### Computed volume per atom and degree of spin polarisation near the Fermi level for crystals that contain sulfur

Listed here are the volume per atom and degree of spin polarisation near the Fermi level of 13 crystals that contain sulfur. Each value was computed with PBE+D3(BJ) in VASP.

```
crystal,volume per atom (Å³),degree of spin polarisation (%)
ZrVSe2S2 (P3m1),20.33,63
VWTe2S2 (P3m1),20.18,56
VBiS4 (P-6m2),20.04,21
TaReSe3S (P3m1),19.78,6
Fe4Te3S (Amm2),19.34,12
FeSbS4 (P3m1),18.93,53
VFeTe2S2 (Cm),18.86,3
HfVS4 (P2/m),18.77,87
TaFeS4 (P3m1),17.32,44
TaFeS4 (P-6m2),17.26,16
V2SeS3 (P3m1),16.90,27
VS2 (R3m),16.21,40
CoS (P4/nmm),15.00,34
```

The volume per atom and the degree of spin polarisation near the Fermi level show no clear relation here.